The following table holds 10 crystals of space group Fm-3m together with their Fermi velocity, density of states near the Fermi level and density, all calculated by me with PBEsol in VASP 6.6.1.

```json
[
  {"crystal": "V3Si", "mean Fermi velocity (×10⁵ m/s)": 2.081, "DOS within 0.2 eV of the Fermi level (states/eV per atom)": 1.2, "density (g/cm³)": 5.965},
  {"crystal": "Co3Pd", "mean Fermi velocity (×10⁵ m/s)": 2.661, "DOS within 0.2 eV of the Fermi level (states/eV per atom)": 1.1, "density (g/cm³)": 9.993},
  {"crystal": "TaNi3", "mean Fermi velocity (×10⁵ m/s)": 2.605, "DOS within 0.2 eV of the Fermi level (states/eV per atom)": 1.1, "density (g/cm³)": 12.272},
  {"crystal": "PdPt3", "mean Fermi velocity (×10⁵ m/s)": 4.647, "DOS within 0.2 eV of the Fermi level (states/eV per atom)": 1.0, "density (g/cm³)": 19.115},
  {"crystal": "Sr3Ga", "mean Fermi velocity (×10⁵ m/s)": 3.377, "DOS within 0.2 eV of the Fermi level (states/eV per atom)": 0.8, "density (g/cm³)": 3.834},
  {"crystal": "GaNi3", "mean Fermi velocity (×10⁵ m/s)": 3.102, "DOS within 0.2 eV of the Fermi level (states/eV per atom)": 0.8, "density (g/cm³)": 9.261},
  {"crystal": "Ca3Al", "mean Fermi velocity (×10⁵ m/s)": 3.880, "DOS within 0.2 eV of the Fermi level (states/eV per atom)": 0.7, "density (g/cm³)": 2.033},
  {"crystal": "Ca3Ga", "mean Fermi velocity (×10⁵ m/s)": 3.769, "DOS within 0.2 eV of the Fermi level (states/eV per atom)": 0.7, "density (g/cm³)": 2.706},
  {"crystal": "Na3Hg", "mean Fermi velocity (×10⁵ m/s)": 8.038, "DOS within 0.2 eV of the Fermi level (states/eV per atom)": 0.4, "density (g/cm³)": 4.102},
  {"crystal": "Li3Ge", "mean Fermi velocity (×10⁵ m/s)": 7.669, "DOS within 0.2 eV of the Fermi level (states/eV per atom)": 0.3, "density (g/cm³)": 2.657}
]
```

Crystals with a higher density mostly have a higher density of states near the Fermi level as well. One counterexample is PdPt3 compared with V3Si. Its density is higher (19.115 g/cm³ versus 5.965 g/cm³), while its density of states near the Fermi level is lower (1.0 states/eV per atom versus 1.2 states/eV per atom).

The density is nearly the same for Ca3Ga and Li3Ge (2.706 g/cm³ and 2.657 g/cm³), yet their densities of states near the Fermi level differ clearly: 0.7 states/eV per atom and 0.3 states/eV per atom. I find the highest density for PdPt3 (19.115 g/cm³) and the lowest for Ca3Al (2.033 g/cm³).